### Crystals that contain selenium: mean nearest-neighbour distance, density and shear modulus

Calculations with rev-vdW-DF2 in Quantum ESPRESSO 7.5 give the mean nearest-neighbour distance, density and shear modulus shown here. The set holds 7 crystals that contain selenium. Unlike the other values, the mean atomic mass is not computed. It is read off the formula.

| crystal | structure | mean nearest-neighbour distance (Å) | density (g/cm³) | shear modulus (GPa) | mean atomic mass (u) |
|---|---|---|---|---|---|
| W3Se5S | Cm | 2.49 | 8.9 | 35.47 | 109 |
| SiSe2 | CdI2 type | 2.49 | 4.7 | 25.76 | 62 |
| ZrSeS | P2/m | 2.61 | 4.7 | 23.91 | 67 |
| ZrSe2 | CdI2 type | 2.70 | 5.5 | 23.60 | 83 |
| PbSe | NiAs type | 3.10 | 8.0 | 23.35 | 143 |
| TiPtSe2S2 | Cm | 2.42 | 6.3 | 22.01 | 78 |
| PtSnSe2S2 | Cm | 2.49 | 6.6 | 21.48 | 89 |

At the top of the range is W3Se5S, with the highest shear modulus: 35.47 GPa. At the bottom is PtSnSe2S2, with 21.48 GPa. Compare mean atomic mass with shear modulus. No clear pattern emerges in this table.